# Calculated electron affinity, surface energy, minimum direct gap and ionisation energy of films with (100) faces that contain oxygen

The table below lists the electron affinity, surface energy, minimum direct gap and ionisation energy of 10 films with (100) faces that contain oxygen, as calculated with PBEsol in GPAW.

<table>
<tr><th>crystal</th><th>crystal structure</th><th>film</th><th>electron affinity (eV)</th><th>surface energy (J/m²)</th><th>minimum direct gap (eV)</th><th>ionisation energy (eV)</th></tr>
<tr><td>CdO(100)</td><td>P4_2/mnm</td><td>9.2 Å</td><td>5.292</td><td>0.54</td><td>0.33</td><td>5.62</td></tr>
<tr><td>Sn3PbO8(100)</td><td>Cmmm</td><td>10.2 Å</td><td>6.747</td><td>1.14</td><td>0.58</td><td>7.30</td></tr>
<tr><td>Hf3SiO8(100)</td><td>Cmmm</td><td>9.9 Å</td><td>4.666</td><td>1.34</td><td>1.78</td><td>6.44</td></tr>
<tr><td>GeO2(100)</td><td>rutile</td><td>17.7 Å</td><td>6.437</td><td>1.10</td><td>1.83</td><td>8.27</td></tr>
<tr><td>MgZn2O3(100)</td><td>Cmc2_1</td><td>4.9 Å</td><td>4.111</td><td>1.12</td><td>2.26</td><td>6.35</td></tr>
<tr><td>ScNbO4(100)</td><td>Pmn2_1</td><td>6.8 Å</td><td>3.700</td><td>1.08</td><td>2.47</td><td>6.12</td></tr>
<tr><td>SnSiO4(100)</td><td>I-4</td><td>13.1 Å</td><td>5.540</td><td>0.72</td><td>2.56</td><td>8.09</td></tr>
<tr><td>NbPO5(100)</td><td>P4/nmm</td><td>12.9 Å</td><td>5.397</td><td>1.21</td><td>2.62</td><td>7.82</td></tr>
<tr><td>MgTa2O6(100)</td><td>P4_2/mnm</td><td>9.5 Å</td><td>4.768</td><td>1.22</td><td>3.32</td><td>8.08</td></tr>
<tr><td>BaSrHf2O6(100)</td><td>I-42m</td><td>11.6 Å</td><td>2.184</td><td>1.33</td><td>3.79</td><td>5.91</td></tr>
</table>

A higher ionisation energy tends to go with a larger electron affinity in this table. MgZn2O3(100) and CdO(100) run against this tendency. Although MgZn2O3(100) has the higher ionisation energy (6.35 eV, compared with 5.62 eV for CdO(100)), its electron affinity of 4.111 eV is smaller than the 5.292 eV of CdO(100). Similarly, the tendency is not reproduced in the comparison of SnSiO4(100) with Sn3PbO8(100). Of the two, SnSiO4(100) has the higher ionisation energy (8.09 eV, compared with 7.30 eV for Sn3PbO8(100)), while its electron affinity (5.540 eV) is smaller than that of Sn3PbO8(100) (6.747 eV). The electron affinity ranges from 2.184 eV for BaSrHf2O6(100) to 6.747 eV for Sn3PbO8(100).